Crystals of space group C2 that contain oxygen: density and volume per atom

The data set contains 10 crystals of space group C2 that contain oxygen. For each, the density and volume per atom were calculated with MACE-MPA-0, using MACE 0.3.16.

| crystal | density (g/cm³) | volume per atom (Å³) |
|---|---|---|
| Ba2Zn3PbO6 | 6.239 | 17.2 |
| Na2BiSbO4 | 5.682 | 16.1 |
| TiSn2O6 | 5.328 | 13.2 |
| Mg3Zn5O8 | 4.256 | 12.9 |
| Na4TiSnO6 | 4.071 | 12.1 |
| LiFeAs2O7 | 3.997 | 12.3 |
| LiScAs2O7 | 3.647 | 13.0 |
| SiGe2SnO8 | 3.435 | 16.9 |
| Al3AsP2O12 | 2.652 | 14.3 |
| ZrSi3O8 | 2.303 | 18.2 |

- Of the crystals listed, Ba2Zn3PbO6 has the highest density (6.239 g/cm³) and ZrSi3O8 the lowest (2.303 g/cm³).
- Within the present data, the density gives little indication of the volume per atom.
- To convert from atomic quantities, divide the mean atomic mass in u by the volume per atom in Å³ and multiply by 1.6605. The result is the density in g/cm³.